**Substitution energy and maximum gap near the Fermi level of arsenic-doped crystals that contain germanium**

Values: substitution energy and maximum gap near the Fermi level of 8 arsenic-doped crystals that contain germanium, obtained from PBE calculations run in CP2K.

\begin{tabular}{lrrrr}
\hline
crystal & crystal structure & defect & substitution energy (eV) & max. gap near the Fermi level (eV) \\
\hline
Si5Ge3 & P-43m & As-doped, cell of 64 atoms & 0.61 & 0.669 \\
SiGe & P2\_1/m & As-doped, −1.2\% biaxial strain in the (001) plane, cell of 32 atoms & 0.55 & 0.310 \\
Si2Ge & P3m1 & As-doped, cell of 24 atoms & 0.41 & 0.203 \\
GeBi2Te4 & – & As-doped, sheet, cell of 28 atoms & 0.75 & 0.591 \\
GeC & zinc blende & As-doped, cell of 32 atoms & 2.31 & 1.082 \\
Ge4Se3S & – & As-doped, sheet, cell of 32 atoms & 1.45 & 0.947 \\
Si7Ge & P-43m & As-doped, cell of 32 atoms & 0.40 & 0.262 \\
Si3Ge & P3m1 & As-doped, −1.5\% biaxial strain in the (0001) plane, cell of 36 atoms & 0.57 & 0.311 \\
\hline
\end{tabular}

Where the maximum gap near the Fermi level is larger, the substitution energy tends to be higher too. As-doped Si5Ge3 goes against this: its maximum gap near the Fermi level is larger than that of As-doped GeBi2Te4 (0.669 eV against 0.591 eV), yet its substitution energy is lower (0.61 eV against 0.75 eV). For the 5 crystals that contain silicon, the maximum gap near the Fermi level averages 0.351 eV. For the others it averages 0.873 eV. At the extremes of maximum gap near the Fermi level stand As-doped GeC with 1.082 eV and As-doped Si2Ge with 0.203 eV.

All defects are neutral. Energies refer to exchange of atoms with the pure elements.